For 12 crystals that contain germanium we list here the formation energies, which were obtained from calculations with PBE, carried out in VASP. Of the quantities in the table, only the mean atomic mass is not a calculated result, being given by the formula of each crystal.

| crystal | structure | mean atomic mass (u) | formation energy (eV/atom) |
|---|---|---|---|
| YGeSn | Cmcm | 93.42 | −0.53 |
| Nd2MnFe3Ge4 | P-4m2 | 80.15 | −0.45 |
| Ba2MnGe3 | Fddd | 91.25 | −0.37 |
| NbGe2 | P6_222 | 79.39 | −0.35 |
| Ni2Ru2Si2GeSn | Pm | 70.88 | −0.34 |
| Cd6Ni16Ge7 | Fm-3m | 73.17 | −0.21 |
| WMoSi2Ge2 | Cm | 80.20 | −0.20 |
| Si8GeSnC10 | C222 | 26.81 | −0.06 |
| Si3GePb2N8 | Pm | 48.81 | −0.03 |
| ZrSi3Ge2C2 | Cmm2 | 43.10 | 0.15 |
| ZrSi5Ge3C3 | P3m1 | 40.46 | 0.23 |
| Si5Ge2SnC4 | Pmm2 | 37.70 | 0.30 |

The highest formation energy in the table belongs to Si5Ge2SnC4 and the lowest to YGeSn, the two values being 0.30 eV/atom and −0.53 eV/atom. A tendency can be seen between the two properties, in that a higher mean atomic mass usually comes with a lower formation energy. The tendency does not hold everywhere. Compared with NbGe2, WMoSi2Ge2 has the higher mean atomic mass (80.20 u against 79.39 u) but a formation energy that is higher, −0.20 eV/atom against −0.35 eV/atom. Averaged over the 4 crystals that contain carbon, the formation energy comes to 0.15 eV/atom, compared with −0.31 eV/atom for the remainder.